Effective hole mass and formation energy of selected crystals of space group R-3m

For 13 crystals of space group R-3m we give the effective hole mass and formation energy. All values were computed with PBE using VASP 6.6.1.

```
crystal      hole mass (mₑ)  formation energy (eV/atom)
Sc4InN5                 0.4                      -1.450
Sc5Al2N7                0.4                      -1.656
Ca3Zn2O5                0.9                      -2.261
LaAgTe2                 0.5                      -0.937
Sc2Al2InN5              0.6                      -1.099
ScAl6InN8               0.7                      -1.031
Li3InO2                 1.5                      -1.218
BaPbI2F2                2.6                      -1.922
Na4Bi3SbSe8             1.5                      -0.711
SrCaBr4                 0.8                      -2.137
SrMgS2                  0.5                      -1.718
HfSnO4                  1.1                      -2.428
Mg6HgS7                 0.9                      -1.196
```

Averaged over the 4 crystals that contain nitrogen, the effective hole mass is 0.5 mₑ, against 1.1 mₑ for the rest. In this table the formation energy and the effective hole mass show no clear relation.

Calculations of this kind do not show whether all of these crystals can be made, and some exist only on paper.